Calculated gap between filled and empty levels and maximum atomic spin moment for indium-doped crystals that contain oxygen

Here are 12 indium-doped crystals that contain oxygen. For each I give the gap between filled and empty levels and maximum atomic spin moment as I calculated them at the PBE level with CP2K. I should mention that the geometries were relaxed beforehand with PBEsol.

| crystal | crystal structure | defect | gap between filled and empty levels (eV) | max. spin moment of an atom (μB) |
|---|---|---|---|---|
| HfPbO3 | Pbam | In-doped, cell of 40 atoms | 0.04 | 0.67 |
| MgSnO3 | R-3 | In-doped, cell of 40 atoms | 0.00 | 0.13 |
| ScTaPb2O6 | Amm2 | In-doped, cell of 40 atoms | 0.33 | 0.73 |
| ZrTiPb2O6 | Pmm2 | In-doped, cell of 40 atoms | 0.31 | 0.72 |
| Li2SiO3 | Cmc2_1 | In-doped, cell of 36 atoms | 0.04 | 0.31 |
| TiSiO4 | F-43m | In-doped, cell of 24 atoms | 0.00 | 0.13 |
| HfTi3O8 | C222 | In-doped, cell of 36 atoms | 0.33 | 0.56 |
| ZrHfO4 | P-4m2 | In-doped, cell of 24 atoms | 0.00 | 0.08 |
| ZrTi3O8 | C222 | In-doped, cell of 36 atoms | 0.31 | 0.56 |
| BaZrB2O6 | R-3 | In-doped, cell of 40 atoms | 0.00 | 0.08 |
| Hf2SiSnO8 | I-4m2 | In-doped, cell of 48 atoms | 0.00 | 0.12 |
| ZnN2O6 | Pa-3 | In-doped, cell of 36 atoms | 0.00 | 0.09 |

There is a loose tendency for crystals with a larger gap between filled and empty levels to have a larger maximum atomic spin moment too. I'd point out In-doped HfTi3O8 and In-doped ZrTiPb2O6 as a counterexample. In-doped HfTi3O8 has a gap between filled and empty levels of 0.33 eV and In-doped ZrTiPb2O6 one of 0.31 eV, while their maximum atomic spin moments are 0.56 μB and 0.72 μB, so the maximum atomic spin moment of In-doped HfTi3O8 is smaller.